**Calculated bulk modulus and volume per atom for crystals of space group Pm**

Below, bulk modulus and volume per atom for 9 crystals of space group Pm. All of it was calculated in the unnamed code at the rVV10 level.

```
crystal       bulk modulus (GPa)  volume per atom (Å³)
Pt2SeSO2                    82.3                 15.34
Ge2SeS                      39.1                 23.41
Al4Si4TeS3                  38.0                 23.60
BiSb3Se4S2                  36.4                 27.62
BiSb3Te6                    34.1                 34.70
GeSnSeS                     29.7                 25.59
Ga4TeSe3                    28.9                 27.27
Ga2TeSe                     27.9                 28.68
Ge2Sn2TeSe2S                27.6                 27.44
```

As the bulk modulus goes up, the volume per atom mostly goes down. Compare BiSb3Te6 and Ge2Sn2TeSe2S. The bulk modulus of BiSb3Te6 is higher (34.1 GPa against 27.6 GPa), but its volume per atom is larger (34.70 Å³ against 27.44 Å³).